### Calculation of lattice parameter b and lattice parameter c for crystals of space group Fmm2

The lattice parameter b and lattice parameter c of 7 crystals of space group Fmm2 have been calculated with PBE+D3(BJ), using CP2K. The results are collected in the following table. The mean atomic mass in the table is not a result of the calculations but follows from the formula.

<table>
<tr><th>crystal</th><th>b (Å)</th><th>mean atomic mass (u)</th><th>c (Å)</th></tr>
<tr><td>Li3PSe2S2</td><td>8.13</td><td>34.2</td><td>9.8384</td></tr>
<tr><td>MgZn3Se2S2</td><td>7.95</td><td>55.3</td><td>11.1860</td></tr>
<tr><td>ZnAl2P2I2</td><td>8.12</td><td>62.2</td><td>12.0359</td></tr>
<tr><td>Ga3InSb2P2</td><td>8.39</td><td>78.7</td><td>11.8554</td></tr>
<tr><td>Al2GaInSb2As2</td><td>8.55</td><td>79.0</td><td>12.0130</td></tr>
<tr><td>GaIn3Sb2P2</td><td>8.70</td><td>90.0</td><td>12.2903</td></tr>
<tr><td>Ag2AuSn3</td><td>9.69</td><td>128.1</td><td>9.6492</td></tr>
</table>

- The largest lattice parameter c in the table is found for GaIn3Sb2P2 (12.2903 Å), the smallest for Ag2AuSn3 (9.6492 Å).
- The lattice parameter c does not follow the mean atomic mass in any clear way here.
- Averaged over the 3 crystals that contain indium, the lattice parameter c is 12.0529 Å, while the remaining crystals average 10.6774 Å.

These calculations do not establish that all of the crystals can be made. Some of them exist only on paper.